Calculated density and mean nearest-neighbour distance of crystals that contain iridium

This table covers 11 crystals that contain iridium. For each, it gives the density and mean nearest-neighbour distance, calculated with r2SCAN in VASP 6.6.1.

```
crystal                density (g/cm³)  mean nearest-neighbour distance (Å)
Ba2IrO4 (I4/mmm)                 8.158                               2.2157
CoIrSi2 (Pmn2_1)                 9.938                               2.3147
NiIrRu2Si8 (P2/m)                6.471                               2.3737
IrSe2 (C2/m)                     9.908                               2.4675
PtIrGe2 (Pmn2_1)                13.879                               2.4726
Ni4Ir5 (I4/mmm)                 17.053                               2.6032
TiAlIrRu (P4mm)                 10.912                               2.6126
TiTaNb2Ir8 (R3m)                16.769                               2.6419
ZrIrAs (half-Heusler)           10.354                               2.6526
GaIrRe6 (P4/mmm)                19.596                               2.7280
Ir7Sb (Fm-3m)                   20.429                               2.7626
```

- The mean nearest-neighbour distance largely follows the density. Crystals with a higher density mostly show a larger mean nearest-neighbour distance.
- Ni4Ir5 and ZrIrAs go against this trend. The density of Ni4Ir5 is higher (17.053 g/cm³ against 10.354 g/cm³). Yet its mean nearest-neighbour distance is smaller: 2.6032 Å against 2.6526 Å.
- For density, Ir7Sb stands at the top with 20.429 g/cm³. NiIrRu2Si8 stands at the bottom with 6.471 g/cm³.